For each of 16 crystals that contain sulfur, the density and mean nearest-neighbour distance were calculated with PBEsol in VASP and entered in the table below.

```
crystal      structure  density (g/cm³)  mean nearest-neighbour distance (Å)
Cd2Hg2SO3       P4/mmm              9.5                                2.309
ZnPb2SeS2         P3m1              7.5                                2.781
Mg5Zn2S7          Immm              3.3                                2.552
Y8Te3SO8        P4/mmm              5.8                                2.442
SrLuCuS3          Cmcm              5.8                                2.469
Ga2AgAsS2        I-4m2              4.9                                2.376
TiNbS4          P2_1/c              4.0                                2.380
Sn2Pb3Se3S2        R3m              7.3                                2.962
KIrS2            P-3m1              6.1                                2.580
Cd8TeSe4S3         R3m              5.4                                2.582
Pb4SeS3          Pm-3m              7.9                                2.981
Pt3Te3SeS2          R3              9.8                                2.541
Na4SrCS          P-6m2              2.3                                2.705
Ba4SO3           Pm-3m              5.4                                2.885
Sr6Si2SO          C2/m              3.6                                2.696
Na2H6SeSO10         P1              2.4                                1.356
```

No clear relation between the mean nearest-neighbour distance and the density appears in this table. Averaged over the 3 crystals that contain lead, the density is 7.6 g/cm³, against 5.3 g/cm³ for the others. Cd8TeSe4S3 and Pt3Te3SeS2 are close in mean nearest-neighbour distance, at 2.582 Å and 2.541 Å, yet distinctly apart in density, at 5.4 g/cm³ and 9.8 g/cm³.